A data brief on crystals that contain sulfur: longitudinal speed of sound, Poisson's ratio, Debye temperature and effective electron mass

The longitudinal speed of sound, Poisson's ratio, Debye temperature and effective electron mass shown for the following 11 crystals that contain sulfur were obtained by calculation, with PBEsol as the method and VASP as the code.

| crystal | structure | longitudinal speed of sound (km/s) | Poisson's ratio | elastic Debye temperature (K) | electron mass (mₑ) |
|---|---|---|---|---|---|
| Cd4HgS5 | R3m | 3.950 | 0.3724 | 204.66 | 0.072 |
| CdS | zinc blende | 4.201 | 0.3685 | 220.46 | 0.112 |
| Mg4GaInAg2S8 | Amm2 | 4.956 | 0.3668 | 270.51 | 0.207 |
| MgS | P6_3mc | 6.300 | 0.3591 | 350.58 | 0.254 |
| LiAgS | half-Heusler | 4.395 | 0.3353 | 283.72 | 0.102 |
| K8SeS3 | Pm-3m | 4.031 | 0.2854 | 226.50 | 0.343 |
| Zn3Be3Te2Se3S | P31m | 4.729 | 0.2763 | 316.94 | 0.447 |
| CsBiS2 | R-3m | 3.550 | 0.2669 | 214.15 | 0.228 |
| In2TeS | Pmn2_1 | 3.006 | 0.2498 | 190.44 | 0.179 |
| AlInS2 | Pmn2_1 | 3.931 | 0.2129 | 280.55 | 0.361 |
| TeSO6 | R-3 | 7.632 | 0.1196 | 769.94 | 0.508 |

The effective electron mass is largest for TeSO6 and smallest for Cd4HgS5, with values of 0.508 mₑ and 0.072 mₑ. Crystals with a higher Poisson's ratio tend to have a smaller effective electron mass.

The trend does not hold for MgS and In2TeS. Although MgS has a higher Poisson's ratio (0.3591 versus 0.2498), its effective electron mass is larger, at 0.254 mₑ compared with 0.179 mₑ. Taking only the 3 crystals that contain tellurium, the effective electron mass averages 0.378 mₑ. The remaining crystals average 0.210 mₑ.